Table of crystals of space group P6_3/mmc that contain germanium with their density of states near the Fermi level, formation energy and lattice parameter a

For 10 crystals of space group P6_3/mmc that contain germanium, the table gives density of states near the Fermi level, formation energy and lattice parameter a. Everything in it was computed with LDA in the unnamed plane-wave code.

| crystal | DOS within 0.2 eV of the Fermi level (states/eV per atom) | formation energy (eV/atom) | a (Å) |
|---|---|---|---|
| MnNiGe | 0.6 | -0.2134 | 3.9574 |
| MnCoGe | 0.8 | -0.1969 | 3.9749 |
| MnPtGe | 0.7 | -0.1770 | 4.2315 |
| MnRuGe | 0.6 | -0.0701 | 4.1965 |
| Mn3Ge | 1.5 | -0.0409 | 5.0167 |
| Mo3Ge | 0.7 | -0.0150 | 5.4102 |
| Cr3Ge | 0.9 | 0.0166 | 5.0476 |
| Ru3Ge | 1.4 | 0.1240 | 5.4044 |
| BaGe | 2.5 | 0.2323 | 5.6555 |
| Os3Ge | 1.1 | 0.5092 | 5.5128 |

BaGe has the largest lattice parameter a in the table (5.6555 Å), and MnNiGe has the smallest lattice parameter a (3.9574 Å). Crystals with a larger lattice parameter a mostly have a higher formation energy as well, though not in every case. One exception is MnPtGe compared with MnRuGe: the lattice parameter a of MnPtGe is larger (4.2315 Å against 4.1965 Å), but its formation energy is lower, at -0.1770 eV/atom against -0.0701 eV/atom.